### Calculated Debye temperature, formation energy and density of crystals that contain indium

For 10 crystals that contain indium, Debye temperature, formation energy and density were computed at the PET-OMAD-S level using UPET and are summarized in the table. These calculations do not establish whether all of these crystals can be synthesised. Some are known only as computed structures.

| crystal | structure | elastic Debye temperature (K) | formation energy (eV/atom) | density (g/cm³) |
|---|---|---|---|---|
| ScTaIn2As2 | F222 | 310.8 | −0.248 | 8.89 |
| Al2In6AsP7 | P3m1 | 307.7 | −0.266 | 4.40 |
| AlGaIn2S6 | P1 | 251.4 | −0.699 | 3.62 |
| AlIn5As6 | Cm | 244.5 | −0.232 | 5.33 |
| In4As3P | Pm | 240.0 | −0.194 | 5.39 |
| AlGa2InSb3As | Cm | 239.5 | −0.119 | 5.23 |
| Al2Ga3InSb6 | P31m | 234.3 | −0.105 | 5.17 |
| AlIn2Sb2As | I-4m2 | 229.1 | −0.121 | 5.21 |
| InBSb2 | P3m1 | 214.8 | 0.415 | 6.12 |
| GaInTe2 | P4/mmm | 185.8 | −0.245 | 6.80 |

Crystals with a higher formation energy tend to have a lower Debye temperature. Compared with GaInTe2, AlGa2InSb3As has a higher formation energy (−0.119 eV/atom against −0.245 eV/atom), while its Debye temperature is higher (239.5 K against 185.8 K).

Another exception concerns ScTaIn2As2 and AlGaIn2S6. Although ScTaIn2As2 has the higher formation energy of the two (−0.248 eV/atom against −0.699 eV/atom), the Debye temperature of ScTaIn2As2 is higher (310.8 K against 251.4 K). The Debye temperature averages 261.9 K over the 6 entries that contain arsenic and 221.6 K over all other entries.